Elastic constant C12, density, minimum optical phonon frequency and shear modulus of crystals that contain lanthanum

The table below lists the elastic constant C12, density, minimum optical phonon frequency and shear modulus of 8 crystals that contain lanthanum, calculated with MACE-MPA-0+D3(BJ) in MACE.

\begin{tabular}{lrrrr}
\hline
crystal & C12 (GPa) & density (g/cm³) & min. optical phonon at Γ (cm⁻¹) & shear modulus (GPa) \\
\hline
LaScAl2O6 (P4/mmm) & 146.9 & 5.460 & -249.72 & 112 \\
NaLaTi2O6 (P4/mmm) & 101.6 & 5.001 & 56.54 & 98 \\
NaLaAu4O8 (I-4) & 53.6 & 9.302 & 92.02 & 35 \\
La2TiBiO6 (R3) & 122.7 & 6.540 & 58.95 & 28 \\
NaLaTe2 (R-3m) & 16.9 & 5.245 & 88.84 & 18 \\
LaYGeI2 (R3m) & 20.8 & 5.434 & 52.96 & 15 \\
La2GeBr2 (R-3m) & 20.9 & 4.982 & 57.64 & 9 \\
LaInTe3 (P3m1) & 27.0 & 5.727 & 30.68 & 8 \\
\hline
\end{tabular}

The elastic constant C12 and the shear modulus move largely in step, and a higher shear modulus is found mostly among the crystals whose elastic constant C12 is higher. Compare LaInTe3 with NaLaTe2. The former has the higher elastic constant C12, 27.0 GPa against 16.9 GPa, but its shear modulus is lower, 8 GPa against 18 GPa. Taking only the 4 crystals that contain oxygen, the elastic constant C12 averages 106.2 GPa, whereas the others average 21.4 GPa. The highest elastic constant C12 in the set belongs to LaScAl2O6 (146.9 GPa), and the lowest belongs to NaLaTe2 (16.9 GPa). The phonon frequencies below include negative entries, which by convention mark imaginary modes and indicate that this form of the structure is not stable.